## Comparison of maximum atomic spin moment and gap between filled and empty levels across point defects in crystals that contain gallium

Calculations with r2SCAN in VASP gave the maximum atomic spin moment and gap between filled and empty levels of the 6 point defects in crystals that contain gallium shown below.

```
crystal     crystal structure                                      defect  max. spin moment of an atom (μB)  gap between filled and empty levels (eV)
Al5GaN6                    R3                                     4.17% C                               0.3                                     0.914
Al3Ga2InN6                 Cm  Al vacancy (site 2 of 3), cell of 35 atoms                               0.5                                     0.378
GaP                  wurtzite                                    6.25% Se                               0.2                                     0.340
YSc2GaN4                 Pmmm                  Si-doped, cell of 32 atoms                               0.1                                     0.000
ZnAlGaO4                 Imma         Zn-on-Al antisite, cell of 28 atoms                               0.1                                     0.000
Ga2Se3                     Cc                  Cd-doped, cell of 50 atoms                               0.3                                     0.000
```

Crystals that contain aluminium, 3 in number, show a mean gap between filled and empty levels of 0.431 eV, while the others show 0.113 eV. Crystals with a larger gap between filled and empty levels tend to have a larger maximum atomic spin moment as well. GaP with 6.25% Se and Cd-doped Ga2Se3 depart from this. GaP with 6.25% Se has the larger gap between filled and empty levels (0.340 eV against 0.000 eV), yet its maximum atomic spin moment is smaller (0.2 μB against 0.3 μB).